For 6 crystals that contain yttrium we compute the band gaps with PBEsol in CP2K. The table gives the values. We compute the mean atomic mass from the formula rather than from the simulations.

| crystal | band gap (eV) | mean atomic mass (u) |
|---|---|---|
| YScAl2O6 (P-3m1) | 3.87 | 28 |
| YAlAsN (P3m1) | 1.58 | 51 |
| LaYV2O8 (I-4m2) | 2.92 | 38 |
| Y3Sc4InN8 (Pmmm) | 0.15 | 42 |
| YBi2 (Cmce) | 0.00 | 169 |
| YAu2 (I4/mmm) | 0.00 | 161 |

The table shows a tendency for the mean atomic mass to decrease as the band gap increases. A comparison of YAlAsN and Y3Sc4InN8 runs against this tendency. YAlAsN has the larger band gap of the two (1.58 eV against 0.15 eV), while its mean atomic mass (51 u) is higher than that of Y3Sc4InN8 (42 u).